## Computed distance to the site's neighbours and change in volume per atom for a set of point defects in crystals that contain zirconium

This table contains calculated distance to the site's neighbours and change in volume per atom for 13 point defects in crystals that contain zirconium. Method: PET-OMat-S. Code: UPET.

| crystal | crystal structure | defect | mean distance to neighbours (Å) | change in volume (%) |
|---|---|---|---|---|
| ZrHf3N4 | Pm-3m | 6.25% C | 2.25 | 0.552 |
| ZrHf3O8 | Pmm2 | 6.25% N | 2.08 | 0.753 |
| Zr2HfCN2 | P3m1 | 12.5% S | 2.49 | 3.853 |
| Zr4VC5 | R-3m | 6.67% B | 2.39 | 0.691 |
| ZrAl3 | I4/mmm | 16.7% Zn | 2.92 | −0.665 |
| La4Zr3HfO14 | R-3m | F-doped, cell of 44 atoms | 2.22 | 0.316 |
| ZrSe2 | P2_1/c | 12.5% Ta | 2.68 | −0.211 |
| ZrNbN2 | Pmma | 6.25% O | 2.31 | 0.175 |
| Zr3HfO8 | Pmm2 | Sn-doped, cell of 24 atoms | 2.03 | 0.862 |
| ScZrAgS4 | Imma | O-doped, cell of 28 atoms | 2.36 | −1.174 |
| ZrHfTiN3 | P3m1 | Cr-doped, cell of 24 atoms | 2.17 | −0.645 |
| ZrHfO4 | Cmmm | Cu-doped, cell of 24 atoms | 2.04 | −2.192 |
| Zr2TiNiSi4 | Pm | 6.25% Ga | 2.69 | 0.638 |

No trend linking distance to the site's neighbours to change in volume per atom is evident in the data. Similar distance to the site's neighbours does not imply similar change in volume per atom: Sn-doped Zr3HfO8 and Cu-doped ZrHfO4 have values of distance to the site's neighbours of 2.03 Å and 2.04 Å, yet values of change in volume per atom of 0.862 % and −2.192 %.